## The bulk modulus and elastic constant C11 of crystals that contain niobium

The table below lists the bulk modulus and elastic constant C11 of 14 crystals that contain niobium, all calculated with PET-OMAD-S in UPET 0.3.1.

```
crystal,structure,bulk modulus (GPa),C11 (GPa)
TiNb2N3,P-6m2,282,508
TaNbN2,P321,283,461
TaNb2C3,P-6m2,264,429
Zr2Nb2VN5,R3m,259,403
Ta2NbV3C6,P-6,258,383
TaNbRuW,F-43m,242,382
Nb3Rh,Pm-3n,183,320
Nb5Al2C3,R-3m,172,299
KNbO2,P6_3/mmc,143,295
NbRhGe,half-Heusler,189,271
TaNbMoP3,P-6,196,269
TaNb2P3,P-6m2,182,249
TaNbAs2,R-3m,160,213
TiNbAl10,R-3,94,155
```

No crystal here goes above the elastic constant C11 of TiNb2N3, which is 508 GPa, or below that of TiNbAl10, which is 155 GPa. On the whole, crystals with a higher elastic constant C11 also have a higher bulk modulus, though not every pair follows this. Not every crystal fits, though. Nb5Al2C3 has a higher elastic constant C11 than TaNbMoP3 (299 GPa against 269 GPa), yet a lower bulk modulus (172 GPa against 196 GPa). On average, the elastic constant C11 is 457 GPa for the 3 crystals that contain nitrogen and 297 GPa for the rest.